I calculated the effective electron mass and lattice parameter a for 6 crystals of space group P4/nbm with PBE, using VASP, and put the results in the table below.

| crystal | electron mass (mₑ) | a (Å) |
|---|---|---|
| ZrHfSe4 | 0.556 | 6.663 |
| ZrHfS4 | 0.567 | 6.326 |
| BaSn2PbO6 | 0.512 | 5.852 |
| LaAl2BiO6 | 0.612 | 5.376 |
| ZrTiO4 | 3.182 | 5.129 |
| SiCO4 | 0.281 | 4.631 |

As far as this table goes, the effective electron mass doesn't follow the lattice parameter a in any consistent way. ZrHfSe4 has the largest lattice parameter a in the table (6.663 Å), and SiCO4 has the smallest lattice parameter a (4.631 Å).